## Band gap, formation energy, volume per atom and effective electron mass for a set of crystals that contain scandium

Each row of the table below is one of 13 crystals that contain scandium. The columns give the band gap, formation energy, volume per atom and effective electron mass, which we calculated with PBEsol in VASP.

| crystal | structure | band gap (eV) | formation energy (eV/atom) | volume per atom (Å³) | electron mass (mₑ) |
|---|---|---|---|---|---|
| ScGa3In2N6 | Cm | 1.1 | -0.56 | 13.118 | 0.16 |
| ScInAg2S4 | I-4 | 1.5 | -0.76 | 23.535 | 0.35 |
| Sc4AlBN6 | P3m1 | 1.6 | -1.36 | 12.256 | 0.39 |
| Y2Sc3Al3InN9 | P31m | 1.0 | -1.44 | 11.059 | 0.37 |
| Sc2CuAgCl8 | P-4 | 2.2 | -1.49 | 27.559 | 0.94 |
| ScSbO4 | I4_1/amd | 2.0 | -2.17 | 12.974 | 0.36 |
| ScGa2InO6 | P3m1 | 2.0 | -2.19 | 11.568 | 0.24 |
| BaScNbSnO6 | R3m | 2.1 | -2.81 | 13.711 | 0.99 |
| MgSc2O4 | I4/mmm | 2.5 | -2.96 | 10.743 | 0.80 |
| Mg2Sc3GaO8 | R-3m | 3.7 | -3.07 | 11.530 | 0.39 |
| LuYSc2O6 | P4/mmm | 2.4 | -3.11 | 12.438 | 0.52 |
| La2ScAlO6 | P4/mbm | 3.4 | -3.51 | 11.865 | 0.68 |
| LuScO3 | P-3m1 | 3.7 | -3.64 | 11.527 | 1.13 |

As a rule, a larger band gap went along with a larger effective electron mass in this table. The rule was a tendency, and it had exceptions. The trend breaks for Mg2Sc3GaO8 and BaScNbSnO6. Although the band gap of Mg2Sc3GaO8 is larger (3.7 eV, compared with 2.1 eV for BaScNbSnO6), the effective electron mass of Mg2Sc3GaO8 is smaller (0.39 mₑ, compared with 0.99 mₑ). Looking down the effective electron mass column, we found the largest value for LuScO3 (1.13 mₑ) and the smallest for ScGa3In2N6 (0.16 mₑ).